**Crystals of three elements: minimum optical phonon frequency, volume per atom, elastic constant C44 and elastic constant C33**

The following table gives minimum optical phonon frequency, volume per atom, elastic constant C44 and elastic constant C33 for 11 crystals of three elements. Each value is a calculated one. The method is PET-OMat-S, and the program is UPET.

| crystal | structure | min. optical phonon at Γ (cm⁻¹) | volume per atom (Å³) | C44 (GPa) | C33 (GPa) |
|---|---|---|---|---|---|
| K5Sr2Bi3 | I4/mmm | 26.70 | 45.38 | 8.73 | 21.67 |
| TiTaW2 | P4/mmm | 102.46 | 16.60 | 35.53 | 259.69 |
| VBC | P-6m2 | 232.06 | 7.73 | 35.80 | 278.74 |
| CdBi2O6 | P-31m | 65.89 | 14.94 | 27.42 | 94.80 |
| Ti3AlRu2 | P4/mmm | 116.11 | 15.08 | 82.20 | 196.24 |
| HfTa3C4 | P4/mmm | 109.45 | 11.51 | 153.91 | 628.88 |
| Mn3Co3Sn2 | P-4m2 | 92.44 | 14.03 | 70.23 | 160.56 |
| In7Pd2Sn3 | P3m1 | 24.17 | 26.29 | 13.73 | 53.38 |
| Nb4CN2 | I-4m2 | 147.75 | 12.43 | 99.10 | 470.32 |
| Zn3Pt3Sn2 | P-6m2 | 26.71 | 17.30 | 43.85 | 201.07 |
| TaVS8 | P422 | 137.53 | 17.93 | 40.62 | 152.92 |

The elastic constant C44 tends to follow the elastic constant C33. When the elastic constant C33 is higher, the elastic constant C44 is mostly higher. An exception is TiTaW2. Its elastic constant C33 of 259.69 GPa is higher than the 160.56 GPa of Mn3Co3Sn2. Its elastic constant C44 of 35.53 GPa is lower than the 70.23 GPa of Mn3Co3Sn2. A mean elastic constant C44 of 96.27 GPa holds for the 3 crystals that contain carbon. The other crystals have a mean elastic constant C44 of 40.29 GPa.